### Table: band gap on the k-point mesh and maximum atomic spin moment of crystals that contain tellurium

Runs in VASP 6.6.1 with r2SCAN gave the band gap on the k-point mesh and maximum atomic spin moment of the 10 crystals that contain tellurium listed in the table. The crystal structures had been relaxed with PBE+U before these calculations. A gap below 0.1 eV counts as zero. Mean atomic masses were taken from the formulas, not from the calculations.

| crystal | structure | gap on the k-point mesh (eV) | mean atomic mass (u) | max. spin moment of an atom (μB) |
|---|---|---|---|---|
| Co3TeF12 | I4/mmm | 0.00 | 33 | 3.2 |
| Mn3Cu2TeO8 | R-3m | 0.00 | 39 | 4.2 |
| Fe3Ag2TeO8 | P-1 | 0.00 | 46 | 4.0 |
| FeNi2TeO6 | R3 | 0.00 | 40 | 4.0 |
| FeCoTe3O8 | C2 | 0.55 | 48 | 3.6 |
| VTeO4F | C2/c | 0.71 | 37 | 1.8 |
| Li4Co3TeO8 | R-3m | 0.78 | 29 | 2.7 |
| LuVTeO6 | P-31c | 0.97 | 50 | 0.0 |
| Cr2Te2O9 | Fdd2 | 1.00 | 39 | 1.2 |
| Li4MnTe3O12 | P2 | 1.00 | 33 | 2.9 |

A larger band gap on the k-point mesh tended to go with a smaller maximum atomic spin moment in this table. Against this tendency, the maximum atomic spin moment of Li4MnTe3O12 (2.9 μB) was larger than that of VTeO4F (1.8 μB), even though Li4MnTe3O12 had the larger band gap on the k-point mesh (1.00 eV against 0.71 eV). The 3 crystals that contain iron had a mean band gap on the k-point mesh of 0.18 eV. The others had a mean of 0.64 eV.